**Data for crystals of space group P31m: lattice parameter a, bulk modulus and effective electron mass**

For each of 9 crystals of space group P31m, the table gives the lattice parameter a, bulk modulus and effective electron mass as calculated with r2SCAN in VASP 6.6.1.

```
crystal        a (Å)  bulk modulus (GPa)  electron mass (mₑ)
Ga6AsN5       5.7555               160.6                0.15
AlGa2Ag3S6    6.1478                79.9                0.37
AlIn5N6       6.0127               150.5                0.08
AlIn2Si3C3N3  5.5478               189.6                0.29
Al2GaIn3Sb6   7.7595                48.7                0.06
Al6As5N       6.6578                89.0                0.17
Al2InSi3C3N3  5.4488               204.2                0.37
Al6AsN5       5.6340               175.4                0.29
ScIn5N6       6.1387               141.2                0.15
```

Extremes of bulk modulus: maximum 204.2 GPa (Al2InSi3C3N3), minimum 48.7 GPa (Al2GaIn3Sb6). Crystals with a higher bulk modulus tend to have a smaller lattice parameter a. Counter to this, Al6As5N combines a higher bulk modulus than AlGa2Ag3S6 (89.0 GPa against 79.9 GPa) with a larger lattice parameter a (6.6578 Å against 6.1478 Å). Averaged over the 3 crystals that contain gallium, the bulk modulus is 96.4 GPa. The average over the others is 158.3 GPa.